# Elemental crystals: Fermi velocity and volume per atom

Calculated values of Fermi velocity and volume per atom for 15 elemental crystals follow. All runs used AM05 in VASP.

| crystal | structure | mean Fermi velocity (×10⁵ m/s) | volume per atom (Å³) |
|---|---|---|---|
| Sb | Pm-3m | 16.2 | 28.72 |
| In | Pm-3m | 13.7 | 27.44 |
| Si | Pm-3m | 13.2 | 15.69 |
| Ru | hcp | 6.6 | 13.23 |
| Rh | fcc | 6.2 | 13.41 |
| Ta | bcc | 6.2 | 17.63 |
| Re | hcp | 5.6 | 14.45 |
| Ta | hcp | 4.8 | 18.07 |
| Hf | P6/mmm | 3.7 | 21.31 |
| La | hcp | 3.5 | 35.14 |
| Zr | P6/mmm | 3.4 | 22.26 |
| Lu | hcp | 3.3 | 27.77 |
| Co | bcc | 3.0 | 10.52 |
| Pd | fcc | 3.0 | 14.48 |
| Sc | hcp | 2.4 | 23.83 |

The Fermi velocity ranges from 2.4 ×10⁵ m/s for Sc to 16.2 ×10⁵ m/s for Sb. Across these entries, volume per atom and Fermi velocity vary without a clear connection. In and Lu have nearly the same volume per atom (27.44 Å³ and 27.77 Å³) but clearly different Fermi velocity: 13.7 ×10⁵ m/s against 3.3 ×10⁵ m/s.